# Calculated volume per atom, Poisson's ratio and density for crystals that contain antimony

Collected here are 9 crystals that contain antimony together with their volume per atom, Poisson's ratio and density, as calculated in VASP with PBEsol.

| crystal | structure | volume per atom (Å³) | Poisson's ratio | density (g/cm³) |
|---|---|---|---|---|
| In2SbAs | P4/nmm | 25.1 | 0.376 | 7.04 |
| Mg2AgAuSb2 | P-4m2 | 22.5 | 0.352 | 7.35 |
| GaIn3Sb4 | Pmm2 | 33.1 | 0.291 | 5.66 |
| Al3InSbAs3 | Cm | 25.7 | 0.277 | 4.39 |
| MgNiSb | half-Heusler | 18.1 | 0.275 | 6.25 |
| Al2Ga2BiSb3 | Pmm2 | 29.6 | 0.273 | 5.38 |
| Sc4Ni3PdSb4 | P-43m | 19.0 | 0.259 | 6.93 |
| Ga5SbAs4 | Cm | 23.8 | 0.245 | 5.38 |
| KMgSb | P4/nmm | 31.3 | 0.241 | 3.27 |

- The Poisson's ratio and the density largely go together: a higher Poisson's ratio usually comes with a higher density.
- One exception is Al3InSbAs3, which has a higher Poisson's ratio than Sc4Ni3PdSb4 (0.277 against 0.259) but a lower density (4.39 g/cm³ against 6.93 g/cm³).
- The highest Poisson's ratio belongs to In2SbAs (0.376) and the lowest to KMgSb (0.241).
- Al3InSbAs3 and MgNiSb have nearly the same Poisson's ratio, 0.277 and 0.275, but clearly different densities, 4.39 g/cm³ and 6.25 g/cm³.